**Crystals with the rutile structure: densities of states near the Fermi level**

Using VASP at the PBE level, we have calculated the densities of states near the Fermi level of 10 crystals with the rutile structure, and the table below sets them side by side. The starting point for these calculations was a set of structures already relaxed with PBEsol. The mean atomic mass in the table is not a result of the calculations but follows directly from the formula.

| crystal | DOS within 0.2 eV of the Fermi level (states/eV per atom) | mean atomic mass (u) |
|---|---|---|
| PtO2 | 0.48 | 76 |
| IrO2 | 0.48 | 75 |
| PdO2 | 0.77 | 46 |
| RhO2 | 0.62 | 45 |
| MoO2 | 0.37 | 43 |
| VS2 | 0.78 | 38 |
| Ti2N | 0.48 | 37 |
| CuF2 | 0.78 | 34 |
| FeF2 | 0.46 | 31 |
| VO2 | 0.48 | 28 |

For these crystals, knowing the mean atomic mass tells us little about the density of states near the Fermi level, since the two are not clearly related here.